# Calculated density, density of states near the Fermi level and volume per atom of crystals of two elements

Calculations with r2SCAN in VASP gave the density, density of states near the Fermi level and volume per atom shown below for 9 crystals of two elements. The column for mean atomic mass follows directly from each formula and involves no calculation of the crystal.

| crystal | mean atomic mass (u) | density (g/cm³) | DOS within 0.2 eV of the Fermi level (states/eV per atom) | volume per atom (Å³) |
|---|---|---|---|---|
| Mg2Cu (antifluorite) | 37 | 3.08 | 0.45 | 20.2 |
| NiCl3 (R-3c) | 41 | 3.53 | 0.47 | 19.4 |
| TiAl (R-3m) | 37 | 3.74 | 1.03 | 16.6 |
| YP (CsCl type) | 60 | 4.74 | 0.33 | 21.0 |
| Ag2I3 (R-3c) | 119 | 6.14 | 1.08 | 32.2 |
| Ge5Pb (I-4m2) | 95 | 6.16 | 0.06 | 25.6 |
| InCu2 (I4/mmm) | 81 | 9.06 | 0.21 | 14.8 |
| CoNi3 (I4/mmm) | 59 | 9.21 | 1.00 | 10.6 |
| HgO (I4/mmm) | 108 | 12.41 | 0.35 | 14.5 |

HgO has the highest density in the table, 12.41 g/cm³, and Mg2Cu the lowest, 3.08 g/cm³. Most crystals with a higher density also show a higher mean atomic mass. The tendency does not hold for CoNi3 and Ag2I3. Although CoNi3 has the higher density, 9.21 g/cm³ against 6.14 g/cm³, its mean atomic mass of 59 u is lower than the 119 u of Ag2I3. Ag2I3 has the heavier atoms but is the less dense of the two. The reason is the room its atoms take up, with a volume per atom of 32.2 Å³ against 10.6 Å³ for CoNi3. Density is mean atomic mass over volume per atom, so the larger volume outweighs the higher mass.